# Crystals that contain copper: Young's modulus and longitudinal speed of sound

Calculations with PBEsol in GPAW gave the Young's modulus and longitudinal speed of sound listed here for 14 crystals that contain copper.

| crystal | Young's modulus (GPa) | longitudinal speed of sound (km/s) |
|---|---|---|
| Ni3Cu (Cu3Au type) | 241.44 | 5.998 |
| Al2CuIr (P-6m2) | 191.60 | 5.280 |
| Al2CuRh (P4/mmm) | 184.91 | 6.091 |
| AlCuPt (Imm2) | 173.51 | 4.811 |
| AlCuIr (Pmmm) | 163.97 | 4.991 |
| CuIr2 (I4/mcm) | 145.77 | 4.367 |
| AlNiCu (Pmmm) | 143.13 | 5.876 |
| Al2CuPt (P-6m2) | 138.42 | 4.864 |
| CuPbO2 (P4/mmm) | 130.32 | 4.511 |
| GaCu2BSe4 (I-4) | 98.83 | 4.864 |
| CuPtSb2 (P-3m1) | 90.58 | 3.814 |
| Cu2HgSiTe3S (Cm) | 62.84 | 3.785 |
| CuBr (rock salt) | 42.44 | 3.651 |
| K3Cu3Sb2 (R-3m) | 29.53 | 3.007 |

Crystals with a higher longitudinal speed of sound mostly have a higher Young's modulus as well. GaCu2BSe4 and CuIr2 go against this tendency. The longitudinal speed of sound of GaCu2BSe4 is higher (4.864 km/s against 4.367 km/s), yet its Young's modulus is lower: 98.83 GPa against 145.77 GPa.

The same holds for AlNiCu and AlCuPt: although the longitudinal speed of sound of AlNiCu is higher, at 5.876 km/s against 4.811 km/s for AlCuPt, the Young's modulus of AlNiCu is lower, at 143.13 GPa against 173.51 GPa. Of the crystals, 6 contain aluminium. Their mean longitudinal speed of sound is 5.319 km/s, compared with 4.250 km/s for the remainder. Of all entries, Al2CuRh has the highest longitudinal speed of sound (6.091 km/s) and K3Cu3Sb2 the lowest (3.007 km/s).